This table gives calculated values of the volume per atom, lattice parameter c and band gap for 7 crystals of space group R-3. The calculations used PBE+D3(BJ) and were carried out in CP2K. Of the quantities listed, the mean atomic mass alone is taken from the formula and not from the calculations.

```
crystal   mean atomic mass (u)  volume per atom (Å³)   c (Å)  band gap (eV)
GaInSe3                  84.29                  23.8  18.174           0.00
CaZnC2O6                 22.55                  10.9  16.062           4.00
MgSnO3                   38.20                  11.7  14.188           2.39
ZnSnO3                   46.42                  11.8  14.114           1.18
MgGeO3                   28.99                  10.1  13.854           3.46
MgSiO3                   20.08                   9.0  13.651           5.76
Al2O3                    20.39                   9.0  13.412           5.83
```

The lattice parameter c and the volume per atom vary largely in the same direction: a larger lattice parameter c usually coincides with a larger volume per atom. One deviation concerns CaZnC2O6 and ZnSnO3. The lattice parameter c is larger for CaZnC2O6, at 16.062 Å against 14.114 Å, but the volume per atom of CaZnC2O6, 10.9 Å³, is smaller than that of ZnSnO3, 11.8 Å³. Calculations with PBE+D3(BJ) ordinarily yield band gaps below the experimental values.